The table lists Young's modulus, elastic constant C44 and elastic constant C33 for 9 crystals of space group R-3m that contain nitrogen. All values are calculated with PET-MAD-S 1.6 in UPET 0.3.1.

```
crystal    Young's modulus (GPa)  C44 (GPa)  C33 (GPa)
Sc3AlN4                      389      157.7     469.00
ScVN2                        402      180.8     454.37
Sc3GaN4                      326      113.3     430.47
Sc4InN5                      347      126.3     408.44
Sc3InN4                      334      118.0     402.57
Zr2Nb2CN3                    339      165.9     401.82
GaBiN2                       138       69.2     334.20
YInN2                        220       67.4     330.15
Sr2NF                        100       37.5     107.43
```

Mostly, a crystal with a higher Young's modulus also has a higher elastic constant C33. For Zr2Nb2CN3 the Young's modulus is higher than for Sc3GaN4 (339 GPa, 326 GPa), but the elastic constant C33 is lower (401.82 GPa, 430.47 GPa). With one element replaced down its group (Sc3AlN4 469.00 GPa, Sc3GaN4 430.47 GPa, Sc3InN4 402.57 GPa), elastic constant C33 goes down at each step.